Here 8 films with (001) faces appear with their band gap, ionisation energy and electron affinity, each computed with HSE06@PBE using GPAW. The calculations start from structures already relaxed with PBE.

| crystal | crystal structure | film | band gap (eV) | ionisation energy (eV) | electron affinity (eV) |
|---|---|---|---|---|---|
| BaS(001) | rock salt | 9.6 Å | 3.108 | 4.90 | 1.793 |
| BaI2(001) | Pnma | 21.7 Å | 4.440 | 6.43 | 1.994 |
| CaSe(001) | rock salt | 14.9 Å | 3.327 | 5.39 | 2.066 |
| HfO2(001) | P2_1/c | 10.5 Å | 6.099 | 8.45 | 2.346 |
| SiGe(001) | Pmma | 5.6 Å, H-capped | 2.579 | 5.65 | 3.070 |
| Al2O3(001) | C2/m | 22.0 Å | 4.624 | 7.91 | 3.291 |
| Ga2Ge2O7(001) | C2/c | 13.9 Å | 4.444 | 8.74 | 4.293 |
| SnO2(001) | Pbcn | 7.9 Å | 1.925 | 8.62 | 6.699 |

Of all entries, Ga2Ge2O7(001) reaches the highest ionisation energy (8.74 eV), while BaS(001) stays at the lowest (4.90 eV). In most pairs of crystals, the one with the higher ionisation energy also has the larger electron affinity. Compare BaI2(001) with CaSe(001): BaI2(001) has the higher ionisation energy (6.43 eV versus 5.39 eV) but the smaller electron affinity (1.994 eV versus 2.066 eV).